**Crystals that contain aluminium: maximum zone-centre phonon frequency without LO shift, Young's modulus and elastic constant C13**

The values in the table are computed ones: the maximum zone-centre phonon frequency without LO shift, Young's modulus and elastic constant C13 of 17 crystals that contain aluminium, from MACE-MPA-0 runs in MACE 0.3.16. The mean atomic mass in the table is not a result of the calculations but follows directly from the formula.

```
crystal,"max. phonon at Γ, no LO shift (cm⁻¹)",mean atomic mass (u),Young's modulus (GPa),C13 (GPa)
NbAlTe2 (P-3m1),204.86,94,60,18.9
AlIn4Sb5 (R3m),283.55,110,47,24.0
Al2In5As5P2 (R3m),333.75,76,66,36.6
Al6InSb5P2 (R3m),399.26,68,64,37.6
Li2AlAuAs2 (R3m),378.48,65,56,39.1
AlIn5Ni3 (P3m1),198.97,86,87,52.1
Al4CuAg (I422),294.29,47,70,57.5
Al8As4P3N (R3m),450.19,39,91,57.8
Al2Ni2Cu (P3m1),362.18,47,144,64.1
Al3Cu3Ir2 (P-6m2),380.02,82,117,77.2
Al2Cd3O6 (R3m),607.18,44,56,92.3
TiAlNiAg (P4mm),268.69,60,131,106.6
BaAl2SnO6 (P4/mmm),741.65,41,103,112.8
Ti2Cr2AlN3 (P6_3mc),515.09,34,271,132.8
MgHfAl2O6 (P-3m1),875.99,35,166,155.7
CrAl2B6 (R-3m),856.47,19,291,157.5
TiTa8AlC6 (P-6m2),641.33,100,300,171.7
```

- Sorted from the highest maximum zone-centre phonon frequency without LO shift to the lowest maximum zone-centre phonon frequency without LO shift, the list starts with MgHfAl2O6 at 875.99 cm⁻¹ and ends with AlIn5Ni3 at 198.97 cm⁻¹.
- The elastic constant C13 and the maximum zone-centre phonon frequency without LO shift broadly move together here. Where the elastic constant C13 is higher, the maximum zone-centre phonon frequency without LO shift is mostly higher too.
- The tendency does not hold for TiAlNiAg and Al6InSb5P2. The elastic constant C13 of TiAlNiAg is higher, 106.6 GPa compared with 37.6 GPa, but its maximum zone-centre phonon frequency without LO shift, 268.69 cm⁻¹, is lower than that of Al6InSb5P2, 399.26 cm⁻¹.

Whether a given crystal can be made is outside what these calculations reveal, and a few of those listed exist only on paper.